# A table of films that contain oxygen with their mean nearest-neighbour distance and surface energy

We calculated the mean nearest-neighbour distance and surface energy for 9 films that contain oxygen with SevenNet-l3i5 in SevenNet. The results are given in the table.

```json
[
  {"crystal": "HfTaO4(11-20)", "crystal structure": "R-3m", "film": "5.3 Å", "mean nearest-neighbour distance (Å)": 2.061, "surface energy (J/m²)": 1.25},
  {"crystal": "SrTiO3(100)", "crystal structure": "I4/mcm", "film": "5.5 Å", "mean nearest-neighbour distance (Å)": 1.976, "surface energy (J/m²)": 0.77},
  {"crystal": "LuNbO4(001)", "crystal structure": "P2/c", "film": "10.5 Å", "mean nearest-neighbour distance (Å)": 1.960, "surface energy (J/m²)": 0.81},
  {"crystal": "MgO(001)", "crystal structure": "Pm-3n", "film": "9.4 Å", "mean nearest-neighbour distance (Å)": 1.941, "surface energy (J/m²)": 2.13},
  {"crystal": "CuO(101)", "crystal structure": "P4_2/mmc", "film": "10.3 Å", "mean nearest-neighbour distance (Å)": 1.891, "surface energy (J/m²)": 0.60},
  {"crystal": "MgTi2O5(001)", "crystal structure": "Cmcm", "film": "10.0 Å", "mean nearest-neighbour distance (Å)": 1.855, "surface energy (J/m²)": 1.04},
  {"crystal": "Al2O3(10-11)", "crystal structure": "R-3c", "film": "6.0 Å", "mean nearest-neighbour distance (Å)": 1.824, "surface energy (J/m²)": 1.12},
  {"crystal": "HfSiO4(001)", "crystal structure": "P2_1/c", "film": "5.0 Å", "mean nearest-neighbour distance (Å)": 1.770, "surface energy (J/m²)": 0.99},
  {"crystal": "TiSiO4(100)", "crystal structure": "Pmn2_1", "film": "4.2 Å", "mean nearest-neighbour distance (Å)": 1.714, "surface energy (J/m²)": 1.65}
]
```

In this table, the surface energy and the mean nearest-neighbour distance showed no clear relation to each other. Of all entries, HfTaO4(11-20) had the largest mean nearest-neighbour distance (2.061 Å) and TiSiO4(100) the smallest mean nearest-neighbour distance (1.714 Å).